Results for crystals of space group Fddd that contain carbon: lattice parameter b and lattice parameter a

Below: lattice parameter b and lattice parameter a for 10 crystals of space group Fddd that contain carbon, as calculated with PBE in VASP 6.6.1. The column for mean atomic mass came from the chemical formula alone, not from any calculation.

```
crystal  b (Å)  mean atomic mass (u)  a (Å)
TmMn2C2   8.28                  60.6   6.21
PrCo2C2   8.90                  56.6   5.89
BaC8      8.65                  25.9   4.99
PrNi2C2   9.01                  56.5   5.88
NaC8      8.64                  13.2   4.99
ErFe2C2   8.35                  60.6   5.93
SmCo2C2   8.77                  58.4   5.90
CsC8      8.61                  25.4   4.97
KC8       8.62                  15.0   4.98
RbC8      8.62                  20.2   4.98
```

In this table, knowing the mean atomic mass of a crystal said little about its lattice parameter b.